Density, band gap and mean nearest-neighbour distance of crystals that contain oxygen

For each of 8 crystals that contain oxygen, the following table gives the density, band gap and mean nearest-neighbour distance as calculated with r2SCAN+D3(BJ) in the unnamed code.

| crystal | structure | density (g/cm³) | band gap (eV) | mean nearest-neighbour distance (Å) |
|---|---|---|---|---|
| AgWO3 | cubic perovskite | 9.599 | 0.00 | 2.10 |
| ZnAlInO4 | R3m | 5.803 | 2.44 | 1.94 |
| Li2VO2F | C2/m | 3.949 | 0.00 | 1.97 |
| LaAlO3 | cubic perovskite | 6.597 | 4.03 | 2.04 |
| H4CN2O | Pnma | 1.575 | 5.81 | 1.07 |
| Hf3TiO8 | Pmm2 | 9.167 | 3.08 | 1.99 |
| LaTi2AuO6 | P4/mmm | 7.512 | 1.47 | 2.08 |
| HfO2 | Pca2_1 | 10.544 | 4.96 | 2.06 |

Across the table, the density ranges from 1.575 g/cm³ for H4CN2O to 10.544 g/cm³ for HfO2. In most cases, a higher density goes together with a larger mean nearest-neighbour distance. This does not hold for ZnAlInO4 compared with Li2VO2F. With a higher density, 5.803 g/cm³ versus 3.949 g/cm³, ZnAlInO4 nonetheless has a smaller mean nearest-neighbour distance, 1.94 Å versus 1.97 Å.